Table of crystals that contain gold with density and elastic constant C11

For 17 crystals that contain gold I ran SevenNet-0 calculations in SevenNet 0.13.0. The table gives the resulting density and elastic constant C11. Whether each of these crystals can be made is open. Calculations of this kind do not answer it, and some crystals are purely theoretical.

```
crystal       structure  density (g/cm³)  C11 (GPa)
Hf3Au4              R-3           16.156     180.12
InAu2Pd           I-4m2           14.159     143.21
Ni5Au3           I4/mmm           13.392     242.83
In2CuAu3           P4mm           13.092      93.03
CuAu2Sn         Heusler           13.040      73.74
Al2Cu2Au3Pd2       P3m1           11.864     172.04
Au5Pb2O6          P-31m           11.557      99.26
InNi2AuBi          P3m1           11.235     132.84
InAg2Au            P3m1           11.124      71.99
Au5PdSn6          P-3m1           10.676      76.34
Al2Cu2Au3Sn2       P3m1            9.884      98.54
Cu5Au3Sn8         P-3m1            9.263      93.76
LiGa2Au         Heusler            8.699      54.24
YTlAgAuO4         P-6m2            8.018     124.15
AlAuTe2            P3m1            6.367      53.36
CsAuC2N2            R-3            3.358      17.23
K5AuSeC             R3m            2.408      16.81
```

The density is highest for Hf3Au4, with 16.156 g/cm³, and lowest for K5AuSeC, with 2.408 g/cm³. Crystals with a higher density mostly have a higher elastic constant C11 too. CuAu2Sn and YTlAgAuO4 go against this. CuAu2Sn has the higher density (13.040 g/cm³ against 8.018 g/cm³), yet its elastic constant C11 is lower: 73.74 GPa against 124.15 GPa. In2CuAu3 and InNi2AuBi break the tendency too. In2CuAu3 has the higher density (13.092 g/cm³ against 11.235 g/cm³), yet its elastic constant C11 is lower (93.03 GPa against 132.84 GPa).